The 12 sheets that contain iodine considered here were each calculated with PET-MAD-S 1.6+D3(BJ), using UPET, and their mean nearest-neighbour distance, layer spacing and energy above the bulk are collected in the table.

| crystal | form | mean nearest-neighbour distance (Å) | layer spacing (Å) | energy above the bulk (J/m²) |
|---|---|---|---|---|
| KYI2F2 | 3 layers | 2.626 | 10.8018 | 0.65 |
| BiSbS2I2 | 2 layers | 2.739 | 10.2056 | 0.51 |
| Ga2Te2ICl | 4 layers | 2.447 | 7.6392 | 0.21 |
| CuI | 3 layers | 2.579 | 7.1296 | 0.32 |
| LaI3 | 2 layers | 3.185 | 7.0784 | 0.17 |
| PbI2 | 2 layers | 3.241 | 7.0778 | 0.19 |
| MgPb3I8 | 2 layers | 3.106 | 7.0279 | 0.18 |
| BiSbI6 | 2 layers | 3.037 | 6.9446 | 0.19 |
| CaCdI4 | 4 layers | 3.032 | 6.9257 | 0.20 |
| MgZnI4 | 2 layers | 2.860 | 6.7819 | 0.23 |
| Be2PI | 2 layers | 2.186 | 6.6576 | 0.31 |
| Tl2Pt4Bi3I3 | 2 layers | 2.750 | 6.0879 | 0.45 |

The data suggest an inverse tendency: where the energy above the bulk is higher, the mean nearest-neighbour distance is usually smaller. Tl2Pt4Bi3I3 and Ga2Te2ICl go against this tendency. Tl2Pt4Bi3I3 has the higher energy above the bulk of the two (0.45 J/m² against 0.21 J/m²). Yet its mean nearest-neighbour distance is larger: 2.750 Å against 2.447 Å.